Data on films that contain silicon: density of states near the Fermi level and work function

The values in this table are calculated density of states near the Fermi level and work function for 8 films that contain silicon, obtained with PBEsol as implemented in GPAW with local orbitals. Geometries were taken from a prior relaxation with r2SCAN.

```
crystal,crystal structure,film,DOS within 0.2 eV of the Fermi level (states/eV per atom),work function (eV)
Si2GeSnC2(11-20),P3m1,7.0 Å,0.4,4.71
W2MoSi4Ge2(010),C2/m,9.1 Å,0.5,4.49
YRu2Si2(100),I4/mmm,4.1 Å,1.0,4.41
Nb2MoSi6(001),C222,19.6 Å,0.5,4.00
WMoSi3Ge(010),Amm2,9.1 Å,0.5,4.40
Hf3Si2(100),P4/mbm,14.0 Å,0.8,3.89
MoSiGe(010),Fdd2,4.4 Å,0.8,4.47
BaSi2(10-11),CdI2 type,11.6 Å,0.4,3.08
```

Within this table, the work function does not follow the density of states near the Fermi level in any clear way. The largest work function in the table belongs to Si2GeSnC2(11-20), at 4.71 eV, and the smallest to BaSi2(10-11), at 3.08 eV. Averaged over the 4 crystals that contain germanium, the work function is 4.52 eV. For the rest it is 3.85 eV.